### Crystals that contain oxygen, calculated Young's modulus, Debye temperature and formation energy

For 16 crystals that contain oxygen we calculated the Young's modulus, Debye temperature and formation energy with SevenNet-l3i5 in SevenNet. The values are set out in the following table.

\begin{tabular}{lrrrr}
\hline
crystal & structure & Young's modulus (GPa) & elastic Debye temperature (K) & formation energy (eV/atom) \\
\hline
ZnCdCu2O4 & Pm & 43.36 & 231.25 & -0.75 \\
Sr3MgO & Pm-3m & 43.96 & 243.91 & -1.10 \\
Al3BiAs2O12 & C2 & 41.32 & 277.53 & -1.81 \\
La2O3 & P-3m1 & 87.24 & 290.83 & -3.44 \\
La2SiGeO7 & Cm & 91.04 & 356.32 & -2.88 \\
MgSb2O6 & C2/m & 106.10 & 395.58 & -1.58 \\
Y2TaNbO8 & C2 & 156.21 & 438.37 & -3.17 \\
Ga2Ge2O7 & C2/c & 122.93 & 453.36 & -1.72 \\
Ca3Hf4SnO12 & Im-3 & 214.26 & 478.41 & -3.15 \\
Ba2GaSbO6 & P4/mmm & 204.86 & 484.94 & -2.13 \\
ScInO3 & R32 & 170.85 & 491.98 & -2.53 \\
ZrHfSiGeO8 & P2 & 226.94 & 548.52 & -2.80 \\
Hf2SiGeO8 & Pmmm & 299.91 & 592.57 & -2.70 \\
Mg2SiGeO6 & Cm & 172.29 & 639.88 & -2.44 \\
Na2AlGaO4 & C2/m & 192.73 & 652.36 & -2.17 \\
TiO2 & rutile & 260.64 & 743.61 & -3.02 \\
\hline
\end{tabular}

The highest Young's modulus belongs to Hf2SiGeO8 (299.91 GPa) and the lowest to Al3BiAs2O12 (41.32 GPa). On the whole, crystals with a higher Young's modulus also have a higher Debye temperature. This does not hold for every pair. Ca3Hf4SnO12 has the higher Young's modulus (214.26 GPa against 172.29 GPa for Mg2SiGeO6), yet its Debye temperature is lower: 478.41 K against 639.88 K. The 3 crystals that contain hafnium have a mean Young's modulus of 247.04 GPa, against 130.27 GPa for the remainder.